Crystals of three elements and their band gap and birefringence

The band gap and birefringence of 7 crystals of three elements are given below. Each value is a calculated result. The calculations used EV93 in VASP. The structures used here come from a relaxation with r2SCAN.

| crystal | structure | band gap (eV) | birefringence, extraordinary less ordinary index |
|---|---|---|---|
| AlAgS2 | P3m1 | 2.246 | 0.18 |
| LiGaS2 | I-42d | 3.713 | 0.06 |
| LiInS2 | I-42d | 2.889 | 0.06 |
| LiYS2 | I-42d | 3.446 | 0.06 |
| MgGa2O4 | R3m | 3.028 | -0.04 |
| MgAl2Se4 | I-42m | 2.697 | -0.09 |
| LaCuO2 | P6_3/mmc | 2.677 | -0.11 |

Of all crystals here, AlAgS2 has the highest birefringence. Its value is 0.18. The lowest birefringence is that of LaCuO2, at -0.11. No clear link between the birefringence and the band gap appears in this table.